Crystals of space group P-4m2 compared by volume per atom and density

The table lists volume per atom and density for 15 crystals of space group P-4m2, all calculated at the MACE-MPA-0+D3(BJ) level with MACE 0.3.16.

\begin{tabular}{lrr}
\hline
crystal & volume per atom (Å³) & density (g/cm³) \\
\hline
CdHgS2 & 25.7 & 6.1 \\
MgZnTe2 & 30.9 & 4.6 \\
Hg2TeSe & 32.5 & 7.8 \\
In2PN & 19.9 & 5.7 \\
GaAlN2 & 10.9 & 4.7 \\
Zn2TeSe & 25.6 & 5.5 \\
Zr3HfSe8 & 23.2 & 6.5 \\
Cd2TeSe & 31.8 & 5.6 \\
ZnHgO2 & 14.8 & 8.3 \\
Ti2Co2SbAs & 15.5 & 7.3 \\
Ti2Ni2SiGe & 14.2 & 6.1 \\
ZnCdO2 & 14.2 & 6.1 \\
Ga4Sb2AsP & 24.8 & 5.2 \\
Bi2SBr2O & 23.4 & 7.4 \\
MgZnS2 & 20.9 & 3.1 \\
\hline
\end{tabular}

- The volume per atom ranges from 10.9 Å³ for GaAlN2 to 32.5 Å³ for Hg2TeSe.
- For these entries, density and volume per atom appear unrelated.
- Density is the mean atomic mass divided by the volume per atom. With mass in u and volume in Å³, multiplying by 1.6605 gives g/cm³.
- Each step down the group increases the volume per atom, as the series shows: Zn2TeSe 25.6 Å³, Cd2TeSe 31.8 Å³, Hg2TeSe 32.5 Å³.
- Mean volume per atom: 30.2 Å³ for the 4 crystals that contain tellurium, 18.9 Å³ for all others.
- Compare In2PN and Cd2TeSe. Their densities almost match (5.7 g/cm³, 5.6 g/cm³), while their volumes per atom differ clearly (19.9 Å³, 31.8 Å³).